The volume per atom and formation energy of 17 crystals that contain indium are given below. Each value is a calculated result. The calculations used MACE-MPA-0 in MACE.

```json
[
  {"crystal": "Sr2NdIn", "structure": "Heusler", "volume per atom (Å³)": 36.570, "formation energy (eV/atom)": 0.0175},
  {"crystal": "In4Ag3Sn", "structure": "P4mm", "volume per atom (Å³)": 23.036, "formation energy (eV/atom)": 0.0090},
  {"crystal": "AlGa2In3Sb6", "structure": "P31m", "volume per atom (Å³)": 32.908, "formation energy (eV/atom)": -0.1327},
  {"crystal": "KIn4", "structure": "I4/mmm", "volume per atom (Å³)": 31.911, "formation energy (eV/atom)": -0.1416},
  {"crystal": "GaInAs2", "structure": "C2", "volume per atom (Å³)": 26.692, "formation energy (eV/atom)": -0.2827},
  {"crystal": "La2InCu2", "structure": "P4/mbm", "volume per atom (Å³)": 24.356, "formation energy (eV/atom)": -0.3486},
  {"crystal": "ZrInNi4", "structure": "F-43m", "volume per atom (Å³)": 13.851, "formation energy (eV/atom)": -0.3844},
  {"crystal": "AlGa2InP4", "structure": "P-42m", "volume per atom (Å³)": 22.311, "formation energy (eV/atom)": -0.4139},
  {"crystal": "Zr2InNiAu", "structure": "Cmmm", "volume per atom (Å³)": 19.240, "formation energy (eV/atom)": -0.5232},
  {"crystal": "NaInSe2", "structure": "R-3m", "volume per atom (Å³)": 24.657, "formation energy (eV/atom)": -0.8198},
  {"crystal": "InSb3Se2O4", "structure": "Amm2", "volume per atom (Å³)": 17.124, "formation energy (eV/atom)": -1.0313},
  {"crystal": "Na7InO4", "structure": "Cmmm", "volume per atom (Å³)": 18.185, "formation energy (eV/atom)": -1.1148},
  {"crystal": "InSnBrO3", "structure": "Pmmm", "volume per atom (Å³)": 16.564, "formation energy (eV/atom)": -1.1716},
  {"crystal": "Cs2InAuBr6", "structure": "Pmn2_1", "volume per atom (Å³)": 37.622, "formation energy (eV/atom)": -1.1991},
  {"crystal": "Al7InN8", "structure": "Cm", "volume per atom (Å³)": 11.255, "formation energy (eV/atom)": -1.2480},
  {"crystal": "Y3Sc2InN6", "structure": "Cm", "volume per atom (Å³)": 13.373, "formation energy (eV/atom)": -1.4390},
  {"crystal": "TaInO4", "structure": "P2/c", "volume per atom (Å³)": 12.538, "formation energy (eV/atom)": -2.5239}
]
```

Cs2InAuBr6 has the largest volume per atom in the table, at 37.622 Å³. Al7InN8 has the smallest, at 11.255 Å³. The formation energy mostly grows with the volume per atom. A few crystals may break this pattern. An exception: Cs2InAuBr6 has a volume per atom of 37.622 Å³, above the 23.036 Å³ of In4Ag3Sn. Its formation energy, −1.1991 eV/atom, is lower than the 0.0090 eV/atom of In4Ag3Sn. Split the table by whether the crystals contain oxygen. The 4 that do have a mean volume per atom of 16.103 Å³. The rest have 24.445 Å³.